# Computed density of states near the Fermi level, mean nearest-neighbour distance, density and net spin moment per atom for crystals of space group P-6m2

The following table holds density of states near the Fermi level, mean nearest-neighbour distance, density and net spin moment per atom of 7 crystals of space group P-6m2, as computed with PBEsol in GPAW.

```
crystal     DOS within 0.2 eV of the Fermi level (states/eV per atom)  mean nearest-neighbour distance (Å)  density (g/cm³)  net moment per atom (μB)
Fe3Ge2                                                            0.8                               2.3524              7.9                       1.1
MgCuO2                                                            0.5                               2.0115              4.6                       0.1
InCo4Bi                                                           1.7                               2.4724             11.1                       0.6
Co3Ge2                                                            0.9                               2.3079              8.5                       0.4
InCo3NiCu3                                                        1.0                               2.4893              9.4                       0.6
ScCrInC                                                           0.8                               2.3070              6.3                       0.3
ZnCo3NiCu3                                                        0.8                               2.4636              9.2                       0.6
```

We see a general tendency for a higher density to go with a higher density of states near the Fermi level. ZnCo3NiCu3 and Co3Ge2 do not fit the tendency. With the higher density (9.2 g/cm³ against 8.5 g/cm³), ZnCo3NiCu3 still has the lower density of states near the Fermi level (0.8 states/eV per atom against 0.9 states/eV per atom).